For 7 crystals of three elements, we report the densities of states near the Fermi level as obtained from calculations with LDA, run in Quantum ESPRESSO. The crystal structures used here had already been relaxed with PBEsol before these calculations were run. The mean atomic mass listed here follows from the formula and is therefore independent of the calculations.

| crystal | DOS within 0.2 eV of the Fermi level (states/eV per atom) | mean atomic mass (u) |
|---|---|---|
| MnCdO2 (P3m1) | 0.148 | 49.8 |
| TiNiSi4 (R-3m) | 0.347 | 36.5 |
| InWO2 (R-3m) | 0.387 | 82.7 |
| Hf3V2N5 (R-3m) | 0.476 | 70.7 |
| LaRu3As2 (P6/mmm) | 0.663 | 98.7 |
| HfGaCo (P-62m) | 0.673 | 102.4 |
| TiWSi2 (Pmc2_1) | 0.703 | 72.0 |

Among the crystals listed, the highest density of states near the Fermi level belongs to TiWSi2 (0.703 states/eV per atom) and the lowest density of states near the Fermi level to MnCdO2 (0.148 states/eV per atom). A higher mean atomic mass mostly goes together with a higher density of states near the Fermi level in this set, with some exceptions. An example that runs the other way is LaRu3As2, whose mean atomic mass of 98.7 u is higher than the 72.0 u of TiWSi2, while its density of states near the Fermi level, 0.663 states/eV per atom, is lower than the 0.703 states/eV per atom found for TiWSi2.